This table holds calculated volume per atom, density and band gap for 12 crystals that contain oxygen. The method was PBE, run in CP2K 2026.2. The mean atomic mass is not a calculated result. It follows from the formula.

\begin{tabular}{lrrrr}
\hline
crystal & volume per atom (Å³) & density (g/cm³) & band gap (eV) & mean atomic mass (u) \\
\hline
SiO2 (Imma) & 18.97 & 1.753 & 6.128 & 20.0 \\
SnSiO4 (P321) & 19.95 & 2.925 & 2.139 & 35.1 \\
ZrSiPbO6 (P2) & 21.69 & 3.595 & 2.036 & 46.9 \\
NaCuO (P4/mmm) & 14.89 & 3.812 & 0.424 & 34.2 \\
Sc2TaNbN4O2 (Amm2) & 16.45 & 4.560 & 1.288 & 45.2 \\
BaSr3O4 (Pm-3m) & 19.16 & 5.028 & 2.640 & 58.0 \\
TiSnO4 (Cmmm) & 11.74 & 5.434 & 1.490 & 38.4 \\
Ca2MnPbO6 (I4/m) & 12.68 & 5.740 & 0.534 & 43.8 \\
HfSiSn2O8 (Cmm2) & 11.46 & 6.909 & 1.549 & 47.7 \\
Nb5SbO6 (I4/mmm) & 13.55 & 6.965 & 0.000 & 56.9 \\
PtRhO4 (Cmmm) & 11.04 & 9.075 & 0.000 & 60.3 \\
Hf3WO8 (P1) & 11.29 & 10.381 & 0.000 & 70.6 \\
\hline
\end{tabular}

The volume per atom is largest for ZrSiPbO6 and smallest for PtRhO4. The values are 21.69 Å³ and 11.04 Å³. The volume per atom tends to fall as the density rises. It is mostly smaller where the density is higher. Check ZrSiPbO6 and SiO2 for yourself. ZrSiPbO6 has the higher density (3.595 g/cm³, against 1.753 g/cm³ for SiO2), yet its volume per atom (21.69 Å³) is larger than that of SiO2 (18.97 Å³). Compared with SiO2, ZrSiPbO6 gives each atom more room. It is nevertheless the denser crystal. Its atoms are heavier, at 46.9 u on average against 20.0 u. Density depends on mean atomic mass and volume per atom, and here the mass dominates. The tendency fails for BaSr3O4 and NaCuO too. With 5.028 g/cm³ against 3.812 g/cm³, BaSr3O4 has the higher density. Its volume per atom, 19.16 Å³, is larger than the 14.89 Å³ found for NaCuO. BaSr3O4 is denser than NaCuO despite its larger volume per atom. The explanation lies in the atoms. Those of BaSr3O4 average 58.0 u. Those of NaCuO average 34.2 u. Since density is mass per atom over volume per atom, this settles it. Of the crystals listed, 4 contain silicon. Their volume per atom averages 18.02 Å³, against 13.85 Å³ for the others.